In the following table, 9 crystals of space group Imm2 are compared by their volume per atom, density and density of states near the Fermi level. These values come from calculations with PBEsol in GPAW 26.7.0. The mean atomic mass is included for comparison. It is found from the formula rather than from the calculations.

| crystal | mean atomic mass (u) | volume per atom (Å³) | density (g/cm³) | DOS within 0.2 eV of the Fermi level (states/eV per atom) |
|---|---|---|---|---|
| Si3Sn2C | 56 | 20.394 | 4.528 | 0.1 |
| Si3C | 24 | 14.738 | 2.712 | 0.2 |
| La2Al2GaAs | 79 | 23.157 | 5.694 | 0.2 |
| Si2GeSnC2 | 45 | 14.746 | 5.096 | 0.2 |
| TiTaNbC3 | 60 | 10.648 | 9.298 | 0.3 |
| Zr3Hf2SiCN3 | 71 | 13.213 | 8.958 | 0.3 |
| SrCaCdPt2 | 126 | 23.041 | 9.085 | 0.4 |
| ScTaNb2Mn2 | 87 | 15.878 | 9.091 | 0.7 |
| NiCuRu | 74 | 11.826 | 10.452 | 1.5 |

Among these crystals, the density of states near the Fermi level is highest for NiCuRu (1.5 states/eV per atom) and lowest for Si3Sn2C (0.1 states/eV per atom). As a rough trend, the density of states near the Fermi level is higher for crystals whose density is higher. An exception is TiTaNbC3: its density is higher than that of SrCaCdPt2 (9.298 g/cm³ against 9.085 g/cm³), yet its density of states near the Fermi level is lower (0.3 states/eV per atom against 0.4 states/eV per atom). For the crystals that contain carbon, 5 in total, the mean density of states near the Fermi level is 0.2 states/eV per atom. For the rest it is 0.7 states/eV per atom.

Calculations like these do not show whether all of these crystals can actually be made, and some of them exist only on paper.